These are calculated values, not measured ones: formation energy and band gap for 11 crystals that contain magnesium, computed with r2SCAN+D3(BJ) using GPAW. The mean atomic mass column needs no calculation, since it is fixed by the formula.

\begin{tabular}{lrrr}
\hline
crystal & formation energy (eV/atom) & mean atomic mass (u) & band gap (eV) \\
\hline
MgO (wurtzite) & -2.889 & 20 & 4.3 \\
Mg3ICl5 (P31m) & -2.079 & 42 & 5.5 \\
Mg4I5Br3 (Cm) & -1.639 & 81 & 4.4 \\
MgSe (NiAs type) & -1.483 & 52 & 3.2 \\
MgSe (wurtzite) & -1.468 & 52 & 3.4 \\
Mg3Bi2S2Cl8 (C2/m) & -1.424 & 56 & 2.2 \\
MgSe2 (Pa-3) & -1.018 & 61 & 2.1 \\
MgCdPI (P3m1) & -0.607 & 74 & 0.8 \\
Mg2SbSe2 (P6\_3/mmc) & -0.534 & 66 & 0.0 \\
Mg2SbTe2 (P6\_3/mmc) & -0.344 & 85 & 0.0 \\
Mg2Pb (antifluorite) & -0.189 & 85 & 0.3 \\
\hline
\end{tabular}

The formation energy and the band gap tend to move in opposite directions in this table. An exception to this is Mg2Pb compared with Mg2SbSe2. Its formation energy is higher (−0.189 eV/atom against −0.534 eV/atom), and still its band gap (0.3 eV) is larger than that of Mg2SbSe2 (0.0 eV).